Mean nearest-neighbour distance and density: crystals of space group P-6m2

This table holds calculated mean nearest-neighbour distance and density for 15 crystals of space group P-6m2. The method is PBE, and the program is GPAW. Unlike the other columns, the mean atomic mass is taken from the formula alone.

```
crystal   mean nearest-neighbour distance (Å)  density (g/cm³)  mean atomic mass (u)
Ir4SiGe                                  2.53             16.8                   145
TaMo3As4                                 2.58              9.6                    96
NaCuHg                                   2.85              7.3                    96
Zr7Nb2                                   2.93              6.9                    92
Ni4Te3Se                                 2.60              8.2                    87
TiAlW                                    2.64              8.9                    86
Zn2TeSe                                  2.76              6.4                    84
Cd2SeS                                   2.80              6.2                    84
AlNi3Bi                                  2.43              8.8                    82
TiCo4W                                   2.45             10.6                    78
Rb6AsP                                   3.53              2.9                    77
TiTaNbN3                                 2.18              9.7                    61
TaNb6N7                                  2.23              9.1                    60
NbMoN2                                   2.19              8.6                    54
BaScSiH                                  2.54              3.9                    53
```

Crystals with a higher density mostly have a smaller mean nearest-neighbour distance. Ir4SiGe and NbMoN2 go against this. Ir4SiGe has the higher density, 16.8 g/cm³ to 8.6 g/cm³, while its mean nearest-neighbour distance of 2.53 Å is larger than the 2.19 Å of NbMoN2. The mean nearest-neighbour distance ranges from 2.18 Å for TiTaNbN3 up to 3.53 Å for Rb6AsP.

With PBE, volumes usually come out a little large, and densities correspondingly a little low.